### Calculated effective electron mass and minimum direct gap: crystals of three elements

Calculations with PBE in CP2K gave effective electron mass and minimum direct gap for 9 crystals of three elements. The table collects the results. Relaxation of the structures was done separately, with r2SCAN+D3(BJ). The mean atomic mass is taken from the formula, not from the calculations.

| crystal | mean atomic mass (u) | electron mass (mₑ) | minimum direct gap (eV) |
|---|---|---|---|
| TaBiC2 (P6_3mc) | 103 | 0.561 | 1.44 |
| WSeS (P6_3mc) | 98 | 0.516 | 1.69 |
| WSeS (P3m1) | 98 | 0.691 | 1.07 |
| Zr2HfSe6 (R-3) | 93 | 0.461 | 1.11 |
| NbBiC2 (P6_3mc) | 81 | 0.446 | 1.16 |
| SnPbS4 (P3m1) | 76 | 0.378 | 0.93 |
| MgSn5O6 (Cm) | 59 | 0.324 | 1.27 |
| GeSnS4 (P3m1) | 53 | 0.386 | 1.01 |
| TiSnS4 (P3m1) | 49 | 0.865 | 0.58 |

The mean atomic mass and the minimum direct gap tend to rise together in this table. Compare WSeS (P3m1) with MgSn5O6. The mean atomic mass of WSeS (P3m1) is higher: 98 u against 59 u. The minimum direct gap of WSeS (P3m1) is smaller: 1.07 eV against 1.27 eV. At 1.69 eV, WSeS (P6_3mc) has the largest minimum direct gap in the table. At the other end stands TiSnS4, with 0.58 eV.